**On the effective hole mass and refractive index of crystals of three elements**

The table lists effective hole mass and refractive index for 7 crystals of three elements, calculated with PBE in ABINIT 10.8.3.

```
crystal      structure  hole mass (mₑ)  long-wavelength refractive index
CaCN2             R-3m             0.9                              1.83
Al4AsP3          P-4m2             0.3                              2.91
Ca4TeS3          Pm-3m             0.4                              2.33
Na6BrCl5          Cmmm             1.4                              1.60
NaLiS     half-Heusler             0.9                              1.91
BaTiO3             R3m             1.6                              2.33
KBH4             F-43m             1.7                              1.51
```

A higher refractive index mostly goes with a smaller effective hole mass. One case against the tendency is BaTiO3 versus CaCN2: refractive index 2.33 against 1.83, but effective hole mass 1.6 mₑ against 0.9 mₑ, so the effective hole mass of BaTiO3 is larger. Values of refractive index run from 1.51 (KBH4) up to 2.91 (Al4AsP3).